## Calculated substitution energy, density of states near the Fermi level and change in volume per atom for point defects in crystals that contain zirconium

Below you will find substitution energy, density of states near the Fermi level and change in volume per atom of 10 point defects in crystals that contain zirconium. The numbers come from PBEsol calculations run in VASP.

```
crystal	crystal structure	defect	substitution energy (eV)	DOS within 0.4 eV of the Fermi level (states/eV per atom)	change in volume (%)
Zr3O	P6_322	W-doped, cell of 24 atoms	1.9	0.661	-1.808
Zr2V3Fe	R-3m	Mo-doped, cell of 24 atoms	0.3	0.977	-1.621
ZrTi2N3	P-3m1	Ta-doped, cell of 24 atoms	1.4	0.378	-1.071
Zr4Al2CS	P-3m1	N-doped, cell of 32 atoms	-2.3	0.451	-0.821
ZrTiN2	R-3m	V-doped, cell of 28 atoms	1.6	0.415	-0.567
ZrTi3N4	Pm-3m	Hf-doped, cell of 32 atoms	-0.4	0.409	-0.322
Zr3HfN4	Pm-3m	O-doped, cell of 32 atoms	-1.4	0.307	0.114
ZrHf3N4	P4/mmm	C-doped, cell of 32 atoms	1.7	0.294	0.520
ZrTiCN	R3m	B-doped, cell of 32 atoms	1.0	0.327	0.689
Zr3HfCN3	R3m	S-doped, cell of 32 atoms	2.0	0.266	2.878
```

In most cases a higher density of states near the Fermi level goes along with a smaller change in volume per atom. The trend breaks for V-doped ZrTiN2 and Ta-doped ZrTi2N3. With 0.415 states/eV per atom against 0.378 states/eV per atom, the density of states near the Fermi level of V-doped ZrTiN2 is higher, while its change in volume per atom of -0.567 % is larger than the -1.071 % of Ta-doped ZrTi2N3. For density of states near the Fermi level, the mean is 0.342 states/eV per atom across the 7 crystals that contain nitrogen and 0.696 states/eV per atom across the others.

The defects are neutral, and their energies are for atoms exchanged with the pure elements.